For 14 crystals that contain germanium, the density, mean nearest-neighbour distance and density of states near the Fermi level were calculated with SCAN using VASP 6.6.1, and the results are collected below.

| crystal | structure | density (g/cm³) | mean nearest-neighbour distance (Å) | DOS within 0.2 eV of the Fermi level (states/eV per atom) |
|---|---|---|---|---|
| Ge3Sn | P3m1 | 5.41 | 2.52 | 0.07 |
| Ag5Ge2 | R-3m | 9.02 | 2.66 | 0.31 |
| Ge3C | P3m1 | 5.53 | 2.14 | 0.17 |
| MgGeAs2 | P3m1 | 4.08 | 2.44 | 0.19 |
| LaMoGe3 | P6_3/mmc | 7.69 | 2.68 | 0.33 |
| Ta3GeSn2 | P3m1 | 10.60 | 2.69 | 0.68 |
| Ni2PdRuGe4 | Pm | 9.01 | 2.39 | 0.31 |
| Ge9Sn | Imm2 | 5.33 | 2.48 | 0.02 |
| PdPt2RuGe4 | Pm | 11.80 | 2.46 | 0.20 |
| BaPd2GeP | P4mm | 7.43 | 2.70 | 0.34 |
| SiGe | I-4m2 | 5.03 | 2.56 | 0.34 |
| TiNbGe4 | F222 | 7.52 | 2.63 | 0.32 |
| SiGeSn | P3m1 | 4.72 | 2.52 | 0.02 |
| TiPdGe | P4/nmm | 7.99 | 2.58 | 0.73 |

- As a rule, the density of states near the Fermi level and the mean nearest-neighbour distance go up together here, though not in every case.
- Ni2PdRuGe4 does not fit this tendency. Its density of states near the Fermi level is higher than that of Ge3Sn (0.31 states/eV per atom against 0.07 states/eV per atom), yet its mean nearest-neighbour distance is smaller (2.39 Å against 2.52 Å).
- Of all the crystals listed, BaPd2GeP comes out with the largest mean nearest-neighbour distance (2.70 Å), while Ge3C has the smallest (2.14 Å).

Whether all of these crystals can be made is not something these calculations show. A few of them exist only on paper.